Table of computed band gaps for crystals of space group Ima2

We compute the band gaps of 13 crystals of space group Ima2 with HSE06@PBE, using GPAW, and collect the results in the table below. The crystal structures come from a prior relaxation with PBEsol. Unlike the other columns, the mean atomic mass is not a calculated result. It follows from the formula alone.

\begin{tabular}{lrr}
\hline
crystal & band gap (eV) & mean atomic mass (u) \\
\hline
CO2 & 9.441 & 14.67 \\
SiO2 & 7.438 & 20.03 \\
GeO2 & 5.519 & 34.88 \\
MgZnO2 & 3.584 & 30.42 \\
CS2 & 2.645 & 25.38 \\
Ca2In2O5 & 2.385 & 43.31 \\
HfSnN2 & 2.153 & 81.30 \\
ZrSnN2 & 2.138 & 59.49 \\
Se2C & 1.931 & 56.65 \\
ZnCd3SeS3 & 1.921 & 72.22 \\
Ga2AsP & 1.884 & 61.34 \\
Na3AlSeC & 1.217 & 31.16 \\
InTlTeSe & 0.734 & 131.44 \\
\hline
\end{tabular}

The band gap and the mean atomic mass run in opposite directions: where the band gap is larger, the mean atomic mass is usually lower. The trend does not hold for HfSnN2 and Na3AlSeC. Although the band gap of HfSnN2 is larger (2.153 eV against 1.217 eV), its mean atomic mass is higher (81.30 u against 31.16 u). In the series CO2 9.441 eV, SiO2 7.438 eV, GeO2 5.519 eV, one element moves down its group of the periodic table, and the band gap decreases with every step.